### Crystals of two elements: formation energy and volume per atom

Table entries give the formation energy and volume per atom for 6 crystals of two elements. These values come from PET-OMat-S calculations carried out in UPET 0.3.1. The mean atomic mass is determined by the formula and does not depend on the calculations.

| crystal | formation energy (eV/atom) | volume per atom (Å³) | mean atomic mass (u) |
|---|---|---|---|
| B6As (R-3m) | −0.142 | 9.306 | 19.97 |
| Ga3Re (P4_2/mnm) | −0.093 | 18.983 | 98.84 |
| PbSe2 (Fd-3m) | −0.033 | 29.965 | 121.71 |
| PtRu (P4/mmm) | 0.077 | 14.643 | 148.07 |
| NiAg3 (P4/mmm) | 0.134 | 15.912 | 95.58 |
| GeC7 (P-43m) | 0.690 | 7.216 | 19.59 |

- The volume per atom ranges from 7.216 Å³ for GeC7 to 29.965 Å³ for PbSe2.
- The table shows a tendency for the volume per atom to grow as the mean atomic mass grows.
- The tendency does not hold for PtRu and Ga3Re: PtRu has the higher mean atomic mass, 148.07 u against 98.84 u, but a smaller volume per atom, 14.643 Å³ against 18.983 Å³.